# Results for point defects in crystals that contain carbon: density of states near the Fermi level, distance to the site's neighbours and change in volume per atom

We calculated density of states near the Fermi level, distance to the site's neighbours and change in volume per atom for 18 point defects in crystals that contain carbon with PBEsol in the unnamed plane-wave code, and the results are collected in the table below.

| crystal | crystal structure | defect | DOS within 0.4 eV of the Fermi level (states/eV per atom) | mean distance to neighbours (Å) | change in volume (%) |
|---|---|---|---|---|---|
| Th3B2C3 | P2/m | S-doped, cell of 32 atoms | 0.35 | 1.7433 | 0.19 |
| Ge3C | R3m | 2.78% P | 0.19 | 1.8745 | -0.40 |
| Ni3C | R-3c | Pt-doped, cell of 32 atoms | 0.59 | 1.9948 | 1.88 |
| Ti8C5 | R-3m | Ta-doped, cell of 26 atoms | 0.46 | 2.1270 | 0.28 |
| Zr5Al2C3 | R-3m | Ti-doped, cell of 30 atoms | 0.36 | 2.1559 | -1.35 |
| Ti3Nb2CN4 | Cm | 16.7% Ta | 0.40 | 2.1605 | -0.02 |
| Y8C3N | R-3m | 12.5% Hf | 0.83 | 2.1924 | -4.19 |
| HfTa4C5 | R-3m | 20% N | 0.29 | 2.2550 | -0.58 |
| Nb2CN | Pm | 25% B | 0.37 | 2.2552 | 1.14 |
| HfNbCN | R3m | Zr-doped, cell of 28 atoms | 0.30 | 2.2638 | 0.99 |
| NbC | rock salt | 6.25% N | 0.35 | 2.2739 | -0.23 |
| Hf3TiC4 | C2/m | Zr-doped, cell of 32 atoms | 0.15 | 2.3015 | 0.27 |
| TaC | rock salt | Ca-doped, cell of 54 atoms | 0.30 | 2.3077 | 0.75 |
| Ge7SnC4 | Cm | 12.5% Ga | 0.14 | 2.3312 | 4.86 |
| Zr8C3N5 | Cm | 10% O | 0.27 | 2.3636 | 0.09 |
| GeSn2C | P-4m2 | Sb-doped, cell of 32 atoms | 0.21 | 2.4385 | 0.45 |
| Zr3C2N | P-31m | S-doped, cell of 36 atoms | 0.35 | 2.4906 | 1.98 |
| TaW2C | R-3m | Al-doped, cell of 28 atoms | 0.51 | 2.9315 | -0.79 |

We could not find any clear link between change in volume per atom and density of states near the Fermi level in these results. Crystals that contain germanium (3 of them) average 1.64 % in change in volume per atom, compared with 0.03 % for the remainder. For change in volume per atom, the range runs from -4.19 % for Y8C3N with 12.5% Hf up to 4.86 % for Ge7SnC4 with 12.5% Ga.